Crystals with the Heusler structure: maximum atomic spin moment, density of states near the Fermi level, Fermi velocity and degree of spin polarisation near the Fermi level

For each of 10 crystals with the Heusler structure, maximum atomic spin moment, density of states near the Fermi level, Fermi velocity and degree of spin polarisation near the Fermi level are given. These were obtained with rSCAN, run in VASP 6.6.1. Prior to these calculations, all structures had been relaxed with PBEsol.

| crystal | max. spin moment of an atom (μB) | DOS within 0.2 eV of the Fermi level (states/eV per atom) | mean Fermi velocity (×10⁵ m/s) | degree of spin polarisation (%) |
|---|---|---|---|---|
| HfCo2Sn | 1.182 | 0.2 | 5.46 | 99.5 |
| TiCo2Sn | 1.185 | 0.2 | 4.40 | 99.5 |
| ZrCo2Sn | 1.202 | 0.2 | 5.25 | 98.6 |
| PrCdHg2 | 2.088 | 2.0 | 1.63 | 84.2 |
| PrTl2Cd | 2.160 | 1.8 | 1.68 | 77.0 |
| CoCu2Sn | 1.460 | 0.9 | 3.25 | 68.0 |
| FePd2Pt | 3.466 | 0.7 | 3.40 | 35.2 |
| MnNi2Si | 3.639 | 0.5 | 5.11 | 24.7 |
| MnNi2Sn | 3.831 | 0.5 | 5.69 | 23.0 |
| FePd2Ir | 3.398 | 1.3 | 2.69 | 12.3 |

A larger maximum atomic spin moment mostly goes with a lower degree of spin polarisation near the Fermi level here. Against this trend, the degree of spin polarisation near the Fermi level of MnNi2Si (24.7 %) is higher than that of FePd2Ir (12.3 %), even though the maximum atomic spin moment of MnNi2Si (3.639 μB) is larger than that of FePd2Ir (3.398 μB). The maximum atomic spin moment goes up at some steps and down at others as one element moves down its group: TiCo2Sn 1.185 μB, ZrCo2Sn 1.202 μB, HfCo2Sn 1.182 μB.